This section collects density, mean nearest-neighbour distance, effective hole mass and effective electron mass for 10 crystals of space group R3. The values are results of PBE calculations carried out with CP2K 2026.2.

```
crystal    density (g/cm³)  mean nearest-neighbour distance (Å)  hole mass (mₑ)  electron mass (mₑ)
Sc5AlN6              3.573                               2.0563           0.406               0.492
K6NbVSe8             3.144                               2.7388           1.204               1.324
Sc2GaInO6            5.188                               2.0430           1.841               0.427
LuAl3O6              5.958                               1.9158           2.353               0.375
Al3GaO6              4.506                               1.8893           1.816               0.368
K6TaNbSe8            3.479                               2.7783           1.192               1.146
ScAl2InO6            4.982                               1.9414           2.045               0.405
LuAl2GaO6            6.372                               1.9471           1.731               0.355
LaFe2BiO6            7.278                               2.0582           3.484               2.258
TaNbCu2O6            7.298                               1.9760           2.404               0.682
```

The largest mean nearest-neighbour distance in the table belongs to K6TaNbSe8, at 2.7783 Å, and the smallest to Al3GaO6, at 1.8893 Å. There is a general tendency for the mean nearest-neighbour distance to be larger in crystals whose effective electron mass is larger. Against this trend, LuAl3O6 has a larger effective electron mass than LuAl2GaO6 (0.375 mₑ versus 0.355 mₑ), and still the mean nearest-neighbour distance of LuAl3O6 is smaller: 1.9158 Å against 1.9471 Å. The comparison of LaFe2BiO6 with K6TaNbSe8 also runs against the tendency. Although the effective electron mass of LaFe2BiO6 is larger (2.258 mₑ against 1.146 mₑ), its mean nearest-neighbour distance of 2.0582 Å is smaller than the 2.7783 Å found for K6TaNbSe8.